Computed values for films that contain nitrogen: electron affinity, minimum direct gap and ionisation energy

Listed here are 10 films that contain nitrogen with their electron affinity, minimum direct gap and ionisation energy, all calculated with PBEsol using GPAW.

| crystal | crystal structure | film | electron affinity (eV) | minimum direct gap (eV) | ionisation energy (eV) |
|---|---|---|---|---|---|
| H4BrN(110) | P-43m | 14.0 Å | 1.79 | 3.84 | 5.6 |
| AlBN2(11-20) | – | 9 Å, Al at the surface | 2.44 | 2.74 | 5.2 |
| YAl2N3(110) | Cmc2_1 | 15.0 Å | 1.62 | 2.17 | 3.8 |
| LuCuIN(11-20) | P3m1 | 3.7 Å | 2.54 | 1.75 | 4.3 |
| HfWN2O2(010) | Pc | 15.1 Å | 4.99 | 1.64 | 6.6 |
| Ga2In2AsP2N(11-20) | – | 8 Å, N at the surface | 4.25 | 1.01 | 5.3 |
| GaInAsN(11-20) | R3m | 7.2 Å | 4.27 | 0.48 | 4.5 |
| MgSnN2(11-20) | P3m1 | 6.8 Å | 4.74 | 0.46 | 5.2 |
| BC2N(110) | P222_1 | 12.8 Å | 5.26 | 0.29 | 5.5 |
| YN(001) | rock salt | 9.7 Å | 3.06 | 0.16 | 3.2 |

There is a general tendency for a larger minimum direct gap to be accompanied by a smaller electron affinity. HfWN2O2(010) is an exception: its minimum direct gap is larger than that of YN(001) (1.64 eV against 0.16 eV), yet its electron affinity is larger (4.99 eV against 3.06 eV). The largest minimum direct gap in the table belongs to H4BrN(110), at 3.84 eV, and the smallest to YN(001), at 0.16 eV.